# Results for crystals of space group Cc: band gaps

For 13 crystals of space group Cc, the table gives the band gaps as calculated with HSE06 in VASP. The geometries come from an earlier relaxation with r2SCAN. The column of mean atomic mass is derived from the formula rather than calculated.

```
crystal       mean atomic mass (u)  band gap (eV)
CdAgAsS3                      65.2           2.54
Si3Ge4Sn                      61.7           0.65
HfGeN2O                       59.0           4.82
AlGa2Sb3                      88.6           1.29
Si3GeC2                       30.2           0.85
TiSeS                         53.0           1.98
CuGe2As3                      72.3           0.16
Hf2N2O                        80.2           3.55
GaIn3N4                       58.8           1.08
Sc4Ga2Ge3O15                  32.4           5.54
AlB2N3                        15.1           4.58
Ti2N2O                        27.9           2.47
AgHgAsS3                      79.9           2.09
```

The band gap ranges from 0.16 eV for CuGe2As3 to 5.54 eV for Sc4Ga2Ge3O15. Across these crystals, the band gap gives no clear indication of the mean atomic mass. For the 4 crystals that contain oxygen, the band gap averages 4.09 eV. The remaining crystals average 1.69 eV.